The table lists the change in volume per atom, distance to the site's neighbours and maximum atomic spin moment of 7 point defects in crystals that contain zinc, all calculated with PBE in GPAW 26.7.0.

| crystal | crystal structure | defect | change in volume (%) | mean distance to neighbours (Å) | max. spin moment of an atom (μB) |
|---|---|---|---|---|---|
| ZnGeO3 | R-3 | Al-doped, cell of 40 atoms | -0.6 | 1.939 | 0.051 |
| Mg3ZnO4 | C2/m | 12.5% N | 1.3 | 2.146 | 0.212 |
| MgZnW2O8 | P2 | Cl-doped, cell of 24 atoms | 5.9 | 2.378 | 0.612 |
| Mn3Zn2O8 | P6_3mc | Ag-doped, cell of 26 atoms | 3.4 | 2.119 | 2.763 |
| ZnS | wurtzite | 25% Fe | -0.9 | 2.342 | 3.231 |
| MnZn | CsCl type | Cd-doped, cell of 32 atoms | 1.8 | 2.708 | 3.291 |
| MnZn5Se6 | Pmm2 | Bi-doped, cell of 24 atoms | 1.8 | 2.702 | 3.910 |

Sorting the table by maximum atomic spin moment shows the distance to the site's neighbours increasing for the most part. The tendency fails for Ag-doped Mn3Zn2O8 relative to Mg3ZnO4 with 12.5% N: the maximum atomic spin moment is larger for Ag-doped Mn3Zn2O8 (2.763 μB, as against 0.212 μB), whereas the distance to the site's neighbours is smaller (2.119 Å, as against 2.146 Å).